**Results for crystals of space group Pmn2_1 that contain phosphorus: lattice parameter c and lattice parameter b**

In this round I calculated lattice parameter c and lattice parameter b for 7 crystals of space group Pmn2_1 that contain phosphorus using the unnamed plane-wave code with PBE, and I list the values here. The column of mean atomic mass is derived from the formula of each crystal rather than calculated.

| crystal | c (Å) | b (Å) | mean atomic mass (u) |
|---|---|---|---|
| GaAlP2 | 5.51 | 7.79 | 39.7 |
| GaInP2 | 5.72 | 8.13 | 61.6 |
| OsAsP | 6.09 | 5.31 | 98.7 |
| WBiP | 6.20 | 6.54 | 141.3 |
| Ru2SbP | 6.27 | 6.47 | 88.7 |
| OsSbP | 6.34 | 5.60 | 114.3 |
| OsBiP | 6.47 | 5.76 | 143.4 |

I see a general tendency for a higher mean atomic mass to go with a larger lattice parameter c. The trend does not hold for OsAsP and Ru2SbP. Although the mean atomic mass of OsAsP is higher (98.7 u compared with 88.7 u), its lattice parameter c of 6.09 Å is smaller than the 6.27 Å of Ru2SbP. Down the group, the lattice parameter c goes up at every step: OsAsP 6.09 Å, OsSbP 6.34 Å, OsBiP 6.47 Å. Averaged over the 3 crystals that contain osmium, the lattice parameter c is 6.30 Å. For the rest it is 5.92 Å. OsBiP comes out with the largest lattice parameter c in the table, 6.47 Å, while the smallest lattice parameter c, 5.51 Å, belongs to GaAlP2.